Crystals of space group R3 that contain oxygen: calculated formation energy, longitudinal speed of sound, transverse speed of sound and elastic constant C12

We calculate the formation energy, longitudinal speed of sound, transverse speed of sound and elastic constant C12 of 13 crystals of space group R3 that contain oxygen with MACE-MPA-0 in MACE, and the table below gives the results.

| crystal | formation energy (eV/atom) | longitudinal speed of sound (km/s) | transverse speed of sound (km/s) | C12 (GPa) |
|---|---|---|---|---|
| LaRu2BiO6 | -1.67 | 4.7 | 2.13 | 165 |
| LaTiRu2O6 | -2.09 | 5.7 | 2.28 | 160 |
| Lu4Y2O9 | -3.73 | 5.1 | 2.46 | 150 |
| Na2NbBiO6 | -1.93 | 4.6 | 2.47 | 74 |
| La2LuInO6 | -3.13 | 5.0 | 2.48 | 111 |
| Li2NbAsO6 | -2.12 | 5.2 | 2.68 | 91 |
| NaLiIr2O6 | -1.18 | 5.4 | 2.70 | 117 |
| La3ScO6 | -3.52 | 5.4 | 2.90 | 77 |
| La2MgHfO6 | -3.51 | 5.2 | 2.99 | 111 |
| LaY2ScO6 | -3.63 | 6.3 | 3.40 | 121 |
| Li2TaNbO6 | -2.76 | 5.8 | 3.43 | 52 |
| MgHfAl2O6 | -3.20 | 7.1 | 3.98 | 140 |
| LaAl3O6 | -3.17 | 7.9 | 4.33 | 133 |

As a tendency, the table pairs a higher longitudinal speed of sound with a higher transverse speed of sound. LaTiRu2O6 and Li2NbAsO6 go against this tendency. The longitudinal speed of sound of LaTiRu2O6 is higher (5.7 km/s against 5.2 km/s), yet its transverse speed of sound is lower (2.28 km/s against 2.68 km/s).